**Crystals that contain silicon: density, minimum direct gap and volume per atom**

The table lists 9 crystals that contain silicon with their density, minimum direct gap and volume per atom. All values were calculated with HSE06 in VASP 6.6.1.

| crystal | density (g/cm³) | minimum direct gap (eV) | volume per atom (Å³) |
|---|---|---|---|
| SiO2 (P1) | 1.94 | 7.570 | 17.1 |
| Sr2SiO4 (I4/mmm) | 5.29 | 6.261 | 12.0 |
| TiSiO4 (P2_1) | 2.14 | 5.443 | 18.1 |
| SrAu2SiS4 (I222) | 5.43 | 2.786 | 24.4 |
| MgCuAgSiS4 (I-4) | 3.61 | 2.770 | 20.2 |
| SrGaSiH (P3m1) | 4.12 | 1.756 | 18.8 |
| ZnCu2SiTe4 (I-42m) | 5.66 | 1.175 | 26.8 |
| Cu2HgSiSe4 (I-42m) | 6.12 | 1.030 | 22.8 |
| SiSn (Pmma) | 4.55 | 0.273 | 26.8 |

Crystals with a larger minimum direct gap tend to have a smaller volume per atom. The rule is not strict. SrAu2SiS4 is an exception. Its minimum direct gap is larger than that of SrGaSiH (2.786 eV against 1.756 eV). Yet its volume per atom is larger: 24.4 Å³ against 18.8 Å³. Take the averages. The 3 crystals that contain oxygen come to 15.7 Å³ in volume per atom, and the rest to 23.3 Å³.